## Point defects in crystals that contain gallium: distance to the site's neighbours and change in volume per atom

I ran PET-OMat-S calculations in UPET for 15 point defects in crystals that contain gallium, and the table gives the resulting distance to the site's neighbours and change in volume per atom.

\begin{tabular}{lrrrr}
\hline
crystal & crystal structure & defect & mean distance to neighbours (Å) & change in volume (\%) \\
\hline
Ga5Pd & I4/mcm & Ni-doped, cell of 24 atoms & 2.6132 & -1.9 \\
GaAlP2 & I-42d & Si-doped, cell of 32 atoms & 2.3037 & -0.8 \\
AlGa2PN2 & Cm & Zn-doped, cell of 24 atoms & 2.1811 & -0.7 \\
GaInSb2 & R3m & Zn-doped, cell of 28 atoms & 2.7028 & -0.6 \\
GaBAs2 & P-4m2 & 25\% Si & 2.4112 & -0.4 \\
AlGa2SbAs2 & P3m1 & Si-doped, cell of 24 atoms & 2.4400 & -0.4 \\
Al3Ga2InAs6 & Cm & Si-doped, cell of 24 atoms & 2.4568 & -0.3 \\
AlGa4InN6 & Cm & O-doped, cell of 36 atoms & 2.0609 & 0.2 \\
GaAlN2 & P3m1 & C-doped, cell of 48 atoms & 1.9417 & 0.7 \\
Al3Ga3As4P2 & P3m1 & Mg-doped, cell of 36 atoms & 2.5598 & 1.0 \\
GaIn5As4P2 & Pm & Pb-doped, cell of 24 atoms & 2.7447 & 1.5 \\
GaAlAs2 & Cm & Sn-doped, cell of 24 atoms & 2.6470 & 2.5 \\
AlGaAsN & R3m & Pb-doped, cell of 28 atoms & 2.4102 & 3.0 \\
Ga3Pt2 & P-3m1 & 11.1\% Sn & 2.9562 & 3.0 \\
ZnAlGaO4 & Imma & Sb-doped, cell of 28 atoms & 2.1855 & 5.2 \\
\hline
\end{tabular}

In this set of crystals, the change in volume per atom and the distance to the site's neighbours do not appear to be related in any clear way. The largest change in volume per atom in the table belongs to Sb-doped ZnAlGaO4 (5.2 %), and the smallest to Ni-doped Ga5Pd (−1.9 %).